# A table of band gaps for crystals that contain carbon

We calculated the band gaps for 6 crystals that contain carbon, using HSE06 in the unnamed plane-wave code, and collected the results in the table that follows. The mean atomic mass is just the formula worked out, not something the calculations produce.

| crystal | band gap (eV) | mean atomic mass (u) |
|---|---|---|
| W2C (P-3m1) | 0.00 | 126.56 |
| Ca2C (antifluorite) | 0.83 | 30.72 |
| Al4C3 (R-3m) | 2.16 | 20.57 |
| SiC (zinc blende) | 2.22 | 20.05 |
| MgC2 (rutile) | 3.77 | 16.11 |
| KCSN (Pbcm) | 5.33 | 24.29 |

If you sort by mean atomic mass, the band gaps tend to drop as you go, so a higher mean atomic mass mostly goes with a smaller band gap. Compare KCSN with SiC. The mean atomic mass is higher for KCSN (24.29 u against 20.05 u), but the band gap of KCSN is larger (5.33 eV against 2.22 eV). If you run down the column, KCSN has the largest band gap at 5.33 eV, and W2C has the smallest at 0.00 eV.